The table covers 7 crystals of space group Cm that contain nickel. Its columns give the lattice parameter c and volume per atom. Every value comes from a calculation with optB88-vdW in SIESTA 5.4.2.

```
crystal	c (Å)	volume per atom (Å³)
Ni2TeS	5.9253	17.85
ZrNi2GeN4	5.6438	15.53
CoNiPt2	4.5507	13.50
CoNiPd2	4.5466	13.23
CoNiRu2	4.4340	12.38
CoNiCu2	4.4200	11.26
Al2CoNi	4.1163	12.19
```

In most pairs of crystals, the one with the larger volume per atom also has the larger lattice parameter c. Al2CoNi and CoNiCu2 break the tendency. With 12.19 Å³, the volume per atom of Al2CoNi is larger than the 11.26 Å³ of CoNiCu2. Its lattice parameter c, 4.1163 Å, is smaller than the 4.4200 Å of CoNiCu2. The lattice parameter c is largest for Ni2TeS and smallest for Al2CoNi. The values are 5.9253 Å and 4.1163 Å.